Films that contain germanium and their calculated surface energy and band gap

For 10 films that contain germanium, the surface energy and band gap were calculated with r2SCAN+D3(BJ) using the unnamed plane-wave code, and the results are collected in the table below.

```
crystal          crystal structure    film  surface energy (J/m²)  band gap (eV)
Zr2SiGe(100)                Pmn2_1   5.7 Å                    2.0           0.00
SiGeSnN4(010)               P2_1/m   7.8 Å                    2.2           0.48
Ag2GeTeS2(010)                Imm2  17.8 Å                    0.4           0.51
Ag2HgGeSe4(100)              I-42m   8.8 Å                    0.6           0.65
GeO2(10-11)                 P3_121  10.3 Å                    1.6           1.42
MgGeN2(11-20)                 P3m1   6.5 Å                    1.5           1.47
ZnGeO3(10-11)                  R-3  16.5 Å                    1.8           2.48
SiGeO4(010)                   Cmmm   9.2 Å                    1.6           2.85
Ga2SiGeO7(010)                  Cm  12.2 Å                    1.7           2.96
ThGeO4(100)               I4_1/amd  10.9 Å                    1.0           4.38
```

Within this table, the band gap and the surface energy show no clear relation to each other. The largest band gap in the table belongs to ThGeO4(100), at 4.38 eV, while the smallest is that of Zr2SiGe(100), at 0.00 eV. The 5 crystals that contain oxygen have a mean band gap of 2.82 eV, against 0.62 eV for the remaining crystals.